Crystals of space group C2: calculated minimum direct gap and effective hole mass

This table collects the minimum direct gap and effective hole mass of 16 crystals of space group C2. Each value was calculated in VASP with PBEsol.

\begin{tabular}{lrr}
\hline
crystal & minimum direct gap (eV) & hole mass (mₑ) \\
\hline
Al2In5N7 & 0.5 & 0.2 \\
Cu5Au3O4 & 0.3 & 0.3 \\
InAlN2 & 1.0 & 0.3 \\
ZnCdBi4Se8 & 0.4 & 0.4 \\
LiAgP2Se6 & 0.9 & 0.4 \\
Al2GaIn2N5 & 1.4 & 0.5 \\
NaLiIn4Ag2S8 & 1.1 & 0.5 \\
CsRbTiI3Br3 & 0.7 & 0.6 \\
Na2BiSbO4 & 1.0 & 0.9 \\
Nb2Pb3O8 & 3.3 & 1.2 \\
K2BiSbO4 & 1.6 & 1.4 \\
SiS2 & 2.4 & 1.5 \\
TaNbAg2O6 & 1.5 & 1.5 \\
La3Y3Ta2O14 & 3.8 & 2.1 \\
Y3Ta2Al3O14 & 3.6 & 2.3 \\
NaCuH2O2 & 2.3 & 2.7 \\
\hline
\end{tabular}

Crystals with a larger minimum direct gap tend to have a larger effective hole mass as well. InAlN2 and CsRbTiI3Br3 run against this tendency. InAlN2 has the larger minimum direct gap of the two (1.0 eV and 0.7 eV), while its effective hole mass is smaller (0.3 mₑ and 0.6 mₑ). Another counterexample is given by Al2GaIn2N5 and Na2BiSbO4. With 1.4 eV, the minimum direct gap of Al2GaIn2N5 is larger than the 1.0 eV of Na2BiSbO4, whereas the effective hole mass of Al2GaIn2N5, 0.5 mₑ, is smaller than that of Na2BiSbO4, 0.9 mₑ. A mean effective hole mass of 2.0 mₑ is found for the 3 crystals that contain tantalum, compared with 0.8 mₑ for the rest. The effective hole mass ranges from 0.2 mₑ for Al2In5N7 to 2.7 mₑ for NaCuH2O2.